**Density of states near the Fermi level, change in volume per atom and distance to the site's neighbours of point defects in crystals that contain strontium**

We report the density of states near the Fermi level, change in volume per atom and distance to the site's neighbours of 9 point defects in crystals that contain strontium. The values were obtained from PBEsol calculations in the unnamed code.

| crystal | crystal structure | defect | DOS within 0.4 eV of the Fermi level (states/eV per atom) | change in volume (%) | mean distance to neighbours (Å) |
|---|---|---|---|---|---|
| Sr2InPd2 | C2/c | 25% Pb | 0.5 | 0.7 | 2.81 |
| SrCu5 | P6/mmm | 16.7% Zr | 0.5 | −2.3 | 3.06 |
| Sr2RuO4 | I4/mmm | 5% Cl | 0.4 | 4.0 | 2.24 |
| SrCu2Sb2 | Cmme | Si-doped, cell of 30 atoms | 0.3 | −1.8 | 2.35 |
| Sr2TiMoO6 | I4/m | Fe-doped, cell of 40 atoms | 0.3 | 0.0 | 2.02 |
| SrAuSi3 | I4mm | Pd-doped, +0.75% biaxial strain in the (001) plane, cell of 45 atoms | 0.3 | −0.1 | 2.43 |
| SrYCoO4 | I4mm | Ca-doped, cell of 35 atoms | 0.3 | −0.9 | 2.55 |
| BaSrTa2O6 | P4/mmm | N-doped, cell of 40 atoms | 0.2 | 0.1 | 1.96 |
| SrCuO2 | P4/mmm | 12.5% Al | 0.2 | 0.2 | 1.85 |

The distance to the site's neighbours mostly increases with the density of states near the Fermi level, so a higher density of states near the Fermi level usually means a larger distance to the site's neighbours. A departure from this pattern appears for Sr2RuO4 with 5% Cl and Ca-doped SrYCoO4. The density of states near the Fermi level is higher for Sr2RuO4 with 5% Cl (0.4 states/eV per atom) than for Ca-doped SrYCoO4 (0.3 states/eV per atom), yet the distance to the site's neighbours is smaller for Sr2RuO4 with 5% Cl (2.24 Å) than for Ca-doped SrYCoO4 (2.55 Å). Across the table, the distance to the site's neighbours spans from 1.85 Å for SrCuO2 with 12.5% Al up to 3.06 Å for SrCu5 with 16.7% Zr.